# Results for crystals of space group R3m that contain oxygen, minimum optical phonon frequency, bulk modulus, Poisson's ratio and Young's modulus

Calculated here with MACE-MPA-0+D3(BJ) in MACE 0.3.16: minimum optical phonon frequency, bulk modulus, Poisson's ratio and Young's modulus of 9 crystals of space group R3m that contain oxygen, one row per crystal.

```
crystal     min. optical phonon at Γ (cm⁻¹)  bulk modulus (GPa)  Poisson's ratio  Young's modulus (GPa)
ZnSiO3                                76.98                  76             0.28                     99
CaZnO2                                88.41                  97             0.40                     55
InAgPt3O8                             85.28                 120             0.38                     84
Zn3CdO4                               42.07                 120             0.38                     84
Mg2Zn5O7                              44.53                 134             0.36                    114
ScZn3InO6                             55.36                 139             0.35                    121
Zn2Ga2CdO6                            37.25                 146             0.40                     92
Zn2Al2CdO6                            41.59                 158             0.38                    115
Mg4Zn3O7                              71.01                 170             0.27                    230
```

Mean Poisson's ratio: 0.39 for the 3 crystals that contain cadmium, 0.34 for all others. There is a general tendency for a higher Poisson's ratio to come with a lower Young's modulus. Compared with ZnSiO3, Zn2Al2CdO6 has a higher Poisson's ratio, 0.38 against 0.28, and nevertheless a higher Young's modulus, 115 GPa against 99 GPa. Caveat: calculations of this kind say nothing about whether each of these crystals can be made. Some exist only on paper.